Below are the surface energy and work function of 8 films with (100) faces. All values were calculated with PBE in Quantum ESPRESSO.

| crystal | crystal structure | film | surface energy (J/m²) | work function (eV) |
|---|---|---|---|---|
| TaNi3(100) | Pmmn | 4.2 Å | 2.207 | 4.87 |
| CoNiSi2(100) | Pmn2_1 | 9.5 Å | 1.980 | 4.68 |
| ZrHfSi4(100) | Pmma | 5.5 Å | 1.622 | 4.31 |
| WMo4(100) | C2/m | 6.5 Å | 3.080 | 4.16 |
| InAg(100) | C2/m | 7.2 Å | 0.487 | 4.14 |
| CaPd2Ge2(100) | I4/mmm | 8.7 Å | 0.936 | 4.03 |
| TiAl4Cu(100) | P4/nmm | 4.0 Å | 1.015 | 3.80 |
| Mg4ZnPd(100) | C2/m | 15.2 Å | 0.703 | 3.24 |

WMo4(100) had the highest surface energy, 3.080 J/m², and InAg(100) the lowest, 0.487 J/m². Crystals with a larger work function mostly had a higher surface energy as well. A counterexample was CoNiSi2(100) compared with WMo4(100). Its work function of 4.68 eV exceeded the 4.16 eV of WMo4(100), but its surface energy of 1.980 J/m² was lower than the 3.080 J/m² of WMo4(100). With almost equal work function (4.16 eV for WMo4(100), 4.14 eV for InAg(100)), the two differed clearly in surface energy, at 3.080 J/m² and 0.487 J/m².